For 8 films with (110) faces, the density of states near the Fermi level and work function were computed at the PBEsol level with VASP. The table gives the results.

```
crystal         crystal structure    film  DOS within 0.2 eV of the Fermi level (states/eV per atom)  work function (eV)
TaC(110)                rock salt  11.0 Å                                                      0.366                 4.2
Al3Ni2Au3(110)               P4mm   6.9 Å                                                      0.468                 4.8
NbWC2(110)                 P4/mmm   6.6 Å                                                      0.575                 4.1
Ni3Sn2Bi2(110)               C2/m   3.9 Å                                                      0.691                 4.1
ZrRu(110)               CsCl type   9.1 Å                                                      0.769                 4.3
SrHf5(110)                   P2/m  11.1 Å                                                      1.293                 2.9
EuS(110)                rock salt   6.1 Å                                                      1.691                 2.6
Ti4CuAg(110)               P4/mmm   6.2 Å                                                      1.765                 4.0
```

The table shows a tendency for the work function to drop as the density of states near the Fermi level rises. Compare ZrRu(110) and NbWC2(110): the density of states near the Fermi level is 0.769 states/eV per atom for ZrRu(110) and 0.575 states/eV per atom for NbWC2(110), while the work function is 4.3 eV and 4.1 eV. Against the tendency, the work function of ZrRu(110) is larger. No crystal in the table exceeds the density of states near the Fermi level of Ti4CuAg(110), and none falls below that of TaC(110).